For 9 crystals of space group I-42d that contain arsenic, we calculated the lattice parameter c and density with PBEsol, using Quantum ESPRESSO, and the results are collected in the table below.

<table>
<tr><th>crystal</th><th>c (Å)</th><th>density (g/cm³)</th></tr>
<tr><td>MgGeAs2</td><td>11.059</td><td>4.15</td></tr>
<tr><td>GaInAs2</td><td>11.683</td><td>5.49</td></tr>
<tr><td>CdSnAs2</td><td>11.986</td><td>5.68</td></tr>
<tr><td>Al2AsP</td><td>11.136</td><td>3.07</td></tr>
<tr><td>BeSiAs2</td><td>10.635</td><td>4.12</td></tr>
<tr><td>ZnGeAs2</td><td>11.191</td><td>5.34</td></tr>
<tr><td>BSi2As</td><td>10.027</td><td>3.65</td></tr>
<tr><td>ZnSnAs2</td><td>11.746</td><td>5.53</td></tr>
<tr><td>ZnSiAs2</td><td>10.925</td><td>4.73</td></tr>
</table>

Among these crystals, CdSnAs2 has the highest density at 5.68 g/cm³, while Al2AsP has the lowest at 3.07 g/cm³. Crystals with a larger lattice parameter c tend to have a higher density as well. Compare Al2AsP with BeSiAs2. The lattice parameter c is larger for Al2AsP (11.136 Å against 10.635 Å), but the density of Al2AsP is lower (3.07 g/cm³ against 4.12 g/cm³).